Listed here are 15 crystals of three elements together with their transverse speed of sound and bulk modulus, each obtained from a MACE-MPA-0 calculation in MACE 0.3.16.

| crystal | transverse speed of sound (km/s) | bulk modulus (GPa) |
|---|---|---|
| Sc3AlO6 (R3) | 4.82 | 177.8 |
| AlInO3 (R3c) | 3.91 | 167.2 |
| Fe8CN (Fm-3m) | 3.63 | 225.2 |
| VGaC2 (R3m) | 3.47 | 163.1 |
| Mg2Zn3O5 (Imm2) | 3.19 | 122.9 |
| CoNi2Cu (R3m) | 3.09 | 187.9 |
| Cu4SiP10 (R3m) | 3.02 | 76.2 |
| NaCuO (P4/mmm) | 3.02 | 56.0 |
| Ga3As2P (P3m1) | 2.83 | 71.5 |
| Fe3Ni5Pt4 (Pmmm) | 2.63 | 213.2 |
| MnFe2Pd (P-6m2) | 2.30 | 129.4 |
| Li2GeSe3 (Cm) | 1.54 | 20.2 |
| LiZnGa2 (P2/m) | 1.52 | 47.6 |
| SnPTe3 (P2_1/c) | 1.27 | 20.1 |
| Cs2HfCl6 (Fm-3m) | 1.03 | 6.4 |

On the whole, the transverse speed of sound follows the bulk modulus. Where the bulk modulus is higher, the transverse speed of sound is usually higher too. Compare Fe3Ni5Pt4 with Mg2Zn3O5. The former has the higher bulk modulus, 213.2 GPa against 122.9 GPa, but its transverse speed of sound is lower, 2.63 km/s against 3.19 km/s. Separating out the 3 crystals that contain iron gives a mean bulk modulus of 189.3 GPa for that group and 93.1 GPa for the remainder.